## Calculated band gap and formation energy of crystals of space group Cm that contain phosphorus

For 8 crystals of space group Cm that contain phosphorus we calculated the band gap and formation energy with r2SCAN in VASP. The values are set out in the following table. Unlike the other columns, the mean atomic mass is fixed by the formula and not calculated.

```json
[
  {"crystal": "Au4AsP5", "mean atomic mass (u)": 102, "band gap (eV)": 0.0, "formation energy (eV/atom)": -0.166},
  {"crystal": "WMoBiP3", "mean atomic mass (u)": 97, "band gap (eV)": 0.0, "formation energy (eV/atom)": -0.090},
  {"crystal": "GaIn5As5P", "mean atomic mass (u)": 87, "band gap (eV)": 0.3, "formation energy (eV/atom)": -0.392},
  {"crystal": "TaVWP3", "mean atomic mass (u)": 85, "band gap (eV)": 0.0, "formation energy (eV/atom)": -0.763},
  {"crystal": "Cd2Sn2AsP3", "mean atomic mass (u)": 79, "band gap (eV)": 0.0, "formation energy (eV/atom)": -0.144},
  {"crystal": "AlGa2InP4", "mean atomic mass (u)": 51, "band gap (eV)": 1.5, "formation energy (eV/atom)": -0.507},
  {"crystal": "Al3InAsP3", "mean atomic mass (u)": 45, "band gap (eV)": 1.8, "formation energy (eV/atom)": -0.620},
  {"crystal": "AlGaPN", "mean atomic mass (u)": 35, "band gap (eV)": 0.4, "formation energy (eV/atom)": -0.683}
]
```

The data suggest that the mean atomic mass is generally lower for crystals with a larger band gap. Compare GaIn5As5P with Cd2Sn2AsP3: band gap 0.3 eV against 0.0 eV, mean atomic mass 87 u against 79 u. Here the larger band gap comes with a higher mean atomic mass, contrary to the tendency. For the 3 entries that contain aluminium, the mean band gap is 1.2 eV. The remaining entries have a mean of 0.1 eV.